The table below lists electron affinity and band gap for 10 single layers. All values were calculated with LDA in CP2K. All structures had been relaxed with PBE before these calculations.

| crystal | electron affinity (eV) | band gap (eV) |
|---|---|---|
| AlCl3 | 2.76 | 5.3 |
| MgCdCl4 | 4.37 | 3.9 |
| ZnCdCl4 | 4.30 | 3.8 |
| GaCl3 | 4.49 | 3.6 |
| InCl3 | 4.84 | 3.5 |
| MgSnP2S6 | 4.16 | 1.8 |
| GeBiSbTe4 | 4.42 | 0.8 |
| BiSb3Te4Se2 | 4.76 | 0.6 |
| Sc4Te5Se | 5.19 | 0.4 |
| MnFeP2Se6 | 4.68 | 0.3 |

The electron affinity and the band gap broadly move in opposite directions: where the electron affinity is larger, the band gap is mostly smaller. The trend does not hold for MgCdCl4 and MgSnP2S6. Although MgCdCl4 has the larger electron affinity (4.37 eV versus 4.16 eV), its band gap of 3.9 eV is larger than the 1.8 eV of MgSnP2S6. For the 5 crystals that contain chlorine, the band gap averages 4.0 eV. The other crystals average 0.8 eV. At the two ends of the band gap range sit AlCl3, with 5.3 eV, and MnFeP2Se6, with 0.3 eV.